This table covers 9 films with (10-10) faces. It shows work function and density of states near the Fermi level. Each value is a PBEsol result from the unnamed code.

```
crystal,crystal structure,film,work function (eV),DOS within 0.2 eV of the Fermi level (states/eV per atom)
Ti2Ga(10-10),P6_3/mmc,15.5 Å,3.92,1.41
ZrMn2(10-10),P6_3/mmc,12.6 Å,3.62,1.29
HfCr2(10-10),P6_3/mmc,13.0 Å,3.76,1.02
CoS(10-10),NiAs type,14.3 Å,5.24,0.81
NbMoAs2(10-10),P-3m1,8.6 Å,4.58,0.77
Ta2N(10-10),P-31m,4.6 Å,3.77,0.72
NbS(10-10),NiAs type,16.9 Å,4.22,0.68
ZrN(10-10),NiAs type,8.2 Å,3.43,0.38
Zr2TaN3(10-10),–,"8 Å, Ta at the surface",3.85,0.33
```

- The largest work function belongs to CoS(10-10) (5.24 eV). The smallest work function belongs to ZrN(10-10) (3.43 eV).
- Compare density of states near the Fermi level with work function. No clear pattern emerges in this table.
- A mean work function of 3.63 eV holds for the 3 crystals that contain zirconium. The remaining crystals average 4.25 eV.